Crystals that contain tantalum compared by volume per atom, elastic constant C33 and Young's modulus

Values for volume per atom, elastic constant C33 and Young's modulus of 17 crystals that contain tantalum come from PET-OMAD-S calculations run in UPET.

```
crystal      structure  volume per atom (Å³)  C33 (GPa)  Young's modulus (GPa)
BaTaTe3       P6_3/mmc                 30.64         96                     38
BaTaS3        P6_3/mmc                 22.61        135                     42
Ti2Ta2NbSi5        R3m                 16.31        157                    123
Hf4Ta5VSi6          P3                 16.27        339                    207
Ta3Pt4          I4/mmm                 16.21        404                    198
TaNb2P3         I4/mmm                 16.02        305                    135
TaMo3           P4/mmm                 15.83        389                    225
Ta2PtRu         I4/mmm                 15.68        409                    230
TaSi2           P6_422                 14.31        391                    308
TaNbRu6         P4/mmm                 14.28        385                    319
HfTaC2          P4/nmm                 11.52        613                    419
TiTaVC2            R3m                 11.36        372                    295
ZrTa5C6          P-3m1                 11.19        442                    410
Ta2NbCN2         P-6m2                 10.86        661                    437
Ta4WC5            I4/m                 10.81        666                    385
TaNbCN            R-3m                 10.80        466                    389
TaN             I4_1md                 10.66        579                    481
```

BaTaTe3 tops the table in volume per atom with 30.64 Å³, while TaN sits at the bottom with 10.66 Å³. Where the Young's modulus is higher, the volume per atom is mostly smaller. HfTaC2 breaks the pattern relative to Ta4WC5, with a higher Young's modulus (419 GPa vs 385 GPa) but a larger volume per atom (11.52 Å³ vs 10.81 Å³).